Here we report the minimum optical phonon frequency, elastic constant C13 and mean nearest-neighbour distance for 10 crystals of four elements, all calculated with PBEsol using VASP.

```
crystal     structure  min. optical phonon at Γ (cm⁻¹)  C13 (GPa)  mean nearest-neighbour distance (Å)
In4SbAs2P        P3m1                               26      30.23                               2.6283
Li2Ag2TeSe       P4mm                               59      32.48                               2.7303
CsRbICl          P4mm                               24       4.42                               3.3842
MgPbSeS        P4/mmm                             -127      18.71                               2.8471
Zn2Hg2TeS3       P3m1                               14      42.26                               2.4436
Ga2CuAsS2       I-4m2                               67      62.12                               2.3210
BaSrTi2O6         R3m                               84      62.68                               2.0629
Sr2HfSnO6        P4/m                               55     100.10                               2.1683
Be3Cd3SeS5       P3m1                               29      47.85                               2.2309
AlGa3SbP3        P3m1                               43      33.73                               2.3960
```

The table's highest elastic constant C13 belongs to Sr2HfSnO6 (100.10 GPa), its lowest to CsRbICl (4.42 GPa). In most cases, a crystal whose mean nearest-neighbour distance is larger has a lower elastic constant C13. Li2Ag2TeSe and In4SbAs2P run against this tendency: Li2Ag2TeSe has the larger mean nearest-neighbour distance (2.7303 Å against 2.6283 Å), yet its elastic constant C13 is higher (32.48 GPa against 30.23 GPa). In the table of phonon frequencies, the minus sign denotes an imaginary frequency. A structure with an imaginary frequency is not stable as it stands.